This table gathers the density, band gap and volume per atom of 7 crystals of space group I4_1/amd that contain germanium, all computed at the r2SCAN level with the unnamed code.

```
crystal  density (g/cm³)  band gap (eV)  volume per atom (Å³)
LaGe2              6.525           0.00                 24.11
ThGe2              9.112           0.00                 22.92
HfGeO4             7.515           5.06                 11.60
ThGeO4             7.090           4.71                 14.39
ZrGeO4             5.353           5.12                 11.78
Au2Ge             13.146           0.00                 19.65
SiGeO4             4.940           3.11                  9.23
```

Where the band gap is larger, the volume per atom is generally smaller. The trend fails for ZrGeO4 against SiGeO4: ZrGeO4 leads in band gap (5.12 eV against 3.11 eV), but its volume per atom is larger (11.78 Å³ against 9.23 Å³). Separating out the 4 crystals that contain oxygen gives an average band gap of 4.50 eV for this group and 0.00 eV for all others.